For 6 crystals that contain tantalum, the table gives the volume per atom, density and elastic constant C11 as calculated in UPET at the PET-OMAD-S level.

```
crystal  structure  volume per atom (Å³)  density (g/cm³)  C11 (GPa)
TaW2CN2      P-6m2                 10.34             15.7      602.1
Ta3Ge        Pm-3n                 16.71             15.3      334.9
TaPdGe      P4/nmm                 16.43             12.1      187.7
TaSiC2       I-42d                 12.12              8.0      303.4
Ta2WN3       P-62m                 11.06             14.7      509.2
TaNbWC3       I4mm                 10.75             12.7      499.2
```

The elastic constant C11 is highest for TaW2CN2, at 602.1 GPa, and lowest for TaPdGe, at 187.7 GPa. Crystals with a higher elastic constant C11 mostly have a smaller volume per atom. Ta3Ge and TaPdGe run counter to this tendency. The elastic constant C11 of Ta3Ge (334.9 GPa) exceeds that of TaPdGe (187.7 GPa), whereas the volume per atom of Ta3Ge (16.71 Å³) is larger than that of TaPdGe (16.43 Å³). Averaged over the 3 crystals that contain tungsten, the elastic constant C11 is 536.8 GPa. For the rest it is 275.3 GPa.